**Films with (110) faces that contain nitrogen: work function, density of states near the Fermi level and surface energy**

The table lists the work function, density of states near the Fermi level and surface energy of 12 films with (110) faces that contain nitrogen, calculated with r2SCAN in VASP 6.6.1.

```
crystal        crystal structure    film  work function (eV)  DOS within 0.2 eV of the Fermi level (states/eV per atom)  surface energy (J/m²)
ZrTiN2(110)               P4/mmm   8.8 Å                2.14                                                        0.4                   1.45
ZrHf2CN2(110)               I4mm   9.1 Å                2.37                                                        0.2                   1.65
ZrTiNbN3(110)               I4mm   6.6 Å                2.44                                                        0.4                   1.44
ZrTi2CN2(110)             I4/mmm   4.4 Å                2.57                                                        0.5                   1.45
HfTiN2(110)               P4/mmm   4.4 Å                2.61                                                        0.5                   1.58
Y4TaN5(110)                   I4  21.1 Å                2.65                                                        0.3                   1.88
Ti2VN3(110)               I4/mmm   8.3 Å                2.98                                                        0.5                   1.37
Ta2CN(110)                Cmc2_1   4.1 Å                3.04                                                        0.6                   2.76
Ti2N(110)                 rutile  13.9 Å                3.60                                                        0.7                   2.62
TiMoN(110)                I4_1md   4.4 Å                3.61                                                        0.9                   2.86
V3GeN(110)                  Cmcm  11.5 Å                3.89                                                        0.7                   2.35
Nb2Cr2CN(110)               P4mm   8.6 Å                4.14                                                        0.6                   2.01
```

The work function and the density of states near the Fermi level mostly increase together across the table. One exception is Y4TaN5(110) compared with ZrTi2CN2(110). Its work function is larger (2.65 eV against 2.57 eV), while its density of states near the Fermi level is lower (0.3 states/eV per atom against 0.5 states/eV per atom). For the 4 crystals that contain zirconium, the work function averages 2.38 eV. The rest average 3.31 eV.